This entry lists 7 crystals that contain oxygen together with their minimum optical phonon frequency, formation energy and maximum zone-centre phonon frequency without LO shift, which I obtained from PBE calculations in the unnamed code.

\begin{tabular}{lrrr}
\hline
crystal & min. optical phonon at Γ (cm⁻¹) & formation energy (eV/atom) & max. phonon at Γ, no LO shift (cm⁻¹) \\
\hline
ZrSiO4 (F-43m) & 49.0 & -3.0078 & 1029 \\
TaInO3 (R32) & -50.8 & -2.0546 & 781 \\
K2TaVO6 (P4/mmm) & -563.8 & -2.3455 & 745 \\
Li2PbSb2O7 (I4/mmm) & 47.8 & -1.4646 & 689 \\
ZnCdPbO4 (Pmma) & 47.9 & -1.0696 & 557 \\
ZnO (wurtzite) & 90.8 & -1.4205 & 508 \\
ZnCuO2 (P-6m2) & 139.9 & -0.8606 & 419 \\
\hline
\end{tabular}

The highest formation energy here belongs to ZnCuO2, at -0.8606 eV/atom. At the other end is ZrSiO4, with -3.0078 eV/atom. Where the maximum zone-centre phonon frequency without LO shift is higher, the formation energy tends to be lower, with some exceptions. Compare TaInO3 with K2TaVO6: the first has the higher maximum zone-centre phonon frequency without LO shift (781 cm⁻¹ against 745 cm⁻¹) and still the higher formation energy (-2.0546 eV/atom against -2.3455 eV/atom). The 3 crystals that contain zinc have a mean formation energy of -1.1169 eV/atom, the others one of -2.2181 eV/atom. I list imaginary phonon frequencies as negative numbers in the table. Where one appears, the structure is not stable in the form given here.